**Computed mean nearest-neighbour distance and net spin moment per atom for crystals that contain oxygen**

The table lists the mean nearest-neighbour distance and net spin moment per atom of 11 crystals that contain oxygen, calculated with r2SCAN in VASP.

| crystal | structure | mean nearest-neighbour distance (Å) | net moment per atom (μB) |
|---|---|---|---|
| Ca2Fe2BrClO4 | Cm | 2.19 | 1.00 |
| NaLaTaFeO6 | F-43m | 2.13 | 0.50 |
| Ba2NbFeO6 | Fm-3m | 2.18 | 0.50 |
| La2AlFeO6 | Fm-3m | 2.05 | 0.50 |
| KRu2BiO6 | Imm2 | 2.07 | 0.40 |
| TiV3O8 | Cm | 1.82 | 0.25 |
| CuSnO3 | R-3 | 2.04 | 0.20 |
| Zr2NbVO8 | I-4 | 1.96 | 0.17 |
| TiTaO4 | P-42_1m | 1.97 | 0.17 |
| Ti2NbVO8 | C222 | 1.95 | 0.17 |
| ZrMnO3 | R3c | 2.06 | 0.00 |

- Crystals with a larger net spin moment per atom mostly had a larger mean nearest-neighbour distance as well.
- An exception appeared between TiV3O8 and ZrMnO3. The net spin moment per atom was 0.25 μB for TiV3O8 and 0.00 μB for ZrMnO3, but the mean nearest-neighbour distance was 1.82 Å and 2.06 Å, so the mean nearest-neighbour distance of TiV3O8 was smaller.
- Ca2Fe2BrClO4 had the largest net spin moment per atom, at 1.00 μB, and ZrMnO3 the smallest, at 0.00 μB.
- Averaged over the 4 crystals that contain iron, the net spin moment per atom was 0.62 μB, against 0.19 μB for the rest.